Crystals of three elements: band gaps

This page gathers band gaps for 11 crystals of three elements. None of these numbers are measured. They come from WC calculations run in ABINIT. Structure relaxation was done beforehand, using PBE. We list the mean atomic mass for reference. It is obtained from the formula alone.

| crystal | band gap (eV) | mean atomic mass (u) |
|---|---|---|
| SrTiO3 (Amm2) | 1.98 | 36.7 |
| LiAuO (Fddd) | 0.67 | 73.3 |
| NaNbS2 (P6_3/mmc) | 0.58 | 45.0 |
| YTaO4 (P-4m2) | 2.35 | 55.6 |
| Ta5NbC6 (P-3m1) | 0.00 | 89.1 |
| TaNb3P4 (P1) | 0.00 | 72.9 |
| CaCdF4 (P4/mmm) | 3.95 | 38.1 |
| Li3PSe4 (I-42m) | 1.80 | 46.0 |
| GeSnSe2 (Pm) | 0.00 | 87.3 |
| LiNbO3 (R-3c) | 2.47 | 29.6 |
| Zr2TiC3 (I4/mmm) | 0.00 | 44.4 |

Crystals with a larger band gap tend to have a lower mean atomic mass, though not in every case. Not every pair follows this. For LiAuO the band gap is 0.67 eV and the mean atomic mass is 73.3 u. For Zr2TiC3 they are 0.00 eV and 44.4 u. So the larger band gap here comes with the higher mean atomic mass.